The table gives change in volume per atom and distance to the site's neighbours of 17 magnesium-doped crystals. These are calculated values, obtained with PBEsol in the unnamed plane-wave code.

```
crystal      crystal structure                      defect  change in volume (%)  mean distance to neighbours (Å)
KNaLi6Pb2O8                 P1  Mg-doped, cell of 36 atoms                 2.366                           1.9541
LiH                  rock salt  Mg-doped, cell of 54 atoms                 1.603                           1.9696
ZnCdO2                   P-4m2  Mg-doped, cell of 32 atoms                 0.097                           1.9838
Ca3NbO4                  Pm-3m  Mg-doped, cell of 32 atoms                −1.779                           2.1816
ZrO2                    P2_1/c  Mg-doped, cell of 24 atoms                −0.376                           2.1871
TiC                  rock salt  Mg-doped, cell of 54 atoms                 0.514                           2.2192
NiSi2                 fluorite  Mg-doped, cell of 48 atoms                 0.699                           2.4623
TaMn2                 P6_3/mmc  Mg-doped, cell of 36 atoms                 1.414                           2.4966
Cu2ZnSnSe4               I-42m  Mg-doped, cell of 40 atoms                −0.731                           2.5530
Ga2Ag2TeSe3               Fmm2  Mg-doped, cell of 32 atoms                 0.460                           2.6124
WSi2                    I4/mmm  Mg-doped, cell of 48 atoms                 0.770                           2.6594
GaCuHg2Te4                 I-4  Mg-doped, cell of 40 atoms                 2.080                           2.7746
CuAgHgSnTe4                I-4  Mg-doped, cell of 40 atoms                 1.925                           2.7825
PbSe                 rock salt  Mg-doped, cell of 32 atoms                −1.533                           2.8685
TiAl                      C2/m  Mg-doped, cell of 36 atoms                 0.748                           2.8690
InAg3               Cu3Au type  Mg-doped, cell of 32 atoms                 0.420                           2.9395
ZrAg5                   P4/mmm  Mg-doped, cell of 24 atoms                 0.535                           2.9624
```

Mg-doped ZrAg5 has the largest distance to the site's neighbours in the table, at 2.9624 Å. Mg-doped KNaLi6Pb2O8 has the smallest, at 1.9541 Å. There is no clear trend between the distance to the site's neighbours and the change in volume per atom here. The 4 crystals that contain oxygen have a mean distance to the site's neighbours of 2.0766 Å. The others average 2.6284 Å. A similar distance to the site's neighbours does not mean a similar change in volume per atom. Mg-doped KNaLi6Pb2O8 and Mg-doped ZnCdO2 show 1.9541 Å and 1.9838 Å, but 2.366 % and 0.097 %.